# Calculated lattice parameter a, density of states near the Fermi level and formation energy of crystals of space group Pmm2 that contain carbon

Calculated values of lattice parameter a, density of states near the Fermi level and formation energy are given for 7 crystals of space group Pmm2 that contain carbon. All calculations were carried out in the unnamed plane-wave code at the PBEsol level.

<table>
<tr><th>crystal</th><th>a (Å)</th><th>DOS within 0.2 eV of the Fermi level (states/eV per atom)</th><th>formation energy (eV/atom)</th></tr>
<tr><td>VWC2</td><td>2.76</td><td>0.7</td><td>-0.17</td></tr>
<tr><td>NbWC2</td><td>2.84</td><td>0.6</td><td>-0.21</td></tr>
<tr><td>TaWC2</td><td>2.84</td><td>0.6</td><td>-0.24</td></tr>
<tr><td>TaWSiC</td><td>2.85</td><td>0.4</td><td>-0.09</td></tr>
<tr><td>VW2MoC4</td><td>2.88</td><td>0.4</td><td>-0.22</td></tr>
<tr><td>RuW2MoC4</td><td>2.88</td><td>0.4</td><td>-0.05</td></tr>
<tr><td>Si5C3</td><td>3.19</td><td>0.2</td><td>0.50</td></tr>
</table>

The smallest lattice parameter a was calculated for VWC2, 2.76 Å, whereas Si5C3 reaches the largest lattice parameter a in the set, 3.19 Å. When the crystals are compared in pairs, the one with the larger lattice parameter a usually has the lower density of states near the Fermi level.